# Calculated outward shift of the neighbours, maximum shift of a host atom and defect formation energy of point defects in crystals that contain tantalum

This table holds outward shift of the neighbours, maximum shift of a host atom and defect formation energy for 8 point defects in crystals that contain tantalum. The calculations used r2SCAN as implemented in VASP.

| crystal | crystal structure | defect | mean outward shift of neighbours (Å) | max. shift of a host atom (Å) | defect formation energy (eV) |
|---|---|---|---|---|---|
| TaFeSb | half-Heusler | Fe-on-Sb antisite, cell of 24 atoms | −0.057 | 0.06 | 3.088 |
| Ba2ScTaO6 | P4/mmm | Ba vacancy, cell of 29 atoms | 0.071 | 0.15 | 9.108 |
| HfTaC2 | R-3m | Ta vacancy, cell of 27 atoms | 0.105 | 0.11 | 6.038 |
| TiTa3Nb2C3 | Cm | C vacancy (next to 1 Nb and 5 Ta), cell of 26 atoms | 0.046 | 0.06 | 3.067 |
| TaSi4C5 | P3m1 | Si vacancy (site 2 of 4), cell of 39 atoms | 0.191 | 0.19 | 5.347 |
| Ta2NbN3 | Amm2 | Ta-on-Nb antisite, cell of 30 atoms | −0.013 | 0.01 | 0.069 |
| TaNbP2 | Pc | Ta-on-P antisite (site 2 of 2), cell of 32 atoms | 0.115 | 0.29 | 5.673 |
| K2TaNbO6 | Amm2 | O vacancy (site 4 of 5), cell of 29 atoms | 0.162 | 0.19 | 6.140 |

Across the table, the maximum shift of a host atom ranges from 0.01 Å for the Ta-on-Nb antisite in Ta2NbN3 to 0.29 Å for the Ta-on-P antisite in TaNbP2. Where the outward shift of the neighbours is larger, the maximum shift of a host atom is usually larger too. The Si vacancy in TaSi4C5 is an exception. Its outward shift of the neighbours is larger than that of the Ta-on-P antisite in TaNbP2 (0.191 Å against 0.115 Å), but its maximum shift of a host atom is smaller (0.19 Å against 0.29 Å). Defect energies are for neutral defects, with atoms exchanged with the pure elements.